The table below lists the density and lattice parameter a of 11 crystals with the antifluorite structure. All values were calculated with PBEsol using VASP 6.6.1.

```
crystal	density (g/cm³)	a (Å)
Al2Pt	8.071	5.90
K2Br	1.931	8.16
Ba2C	5.629	6.97
Na2I	2.404	7.82
Cu2O	7.293	5.07
Al2Cu	4.146	5.73
Sc2C	3.883	5.59
Zn2C	7.000	5.14
Sr2Ir	6.706	7.14
Cs2As	3.759	8.44
Sc2Au	6.874	6.52
```

The lattice parameter a of Cs2As, 8.44 Å, is the largest in the table, while that of Cu2O, 5.07 Å, is the smallest. If we compare the density with the lattice parameter a, we see a general tendency for a higher density to come with a smaller lattice parameter a.

An exception is Sr2Ir. Its density (6.706 g/cm³) is higher than that of Sc2C (3.883 g/cm³), while its lattice parameter a (7.14 Å) is larger than that of Sc2C (5.59 Å). Zn2C and Sc2Au have nearly the same density (7.000 g/cm³ and 6.874 g/cm³), but clearly different lattice parameters a: 5.14 Å and 6.52 Å.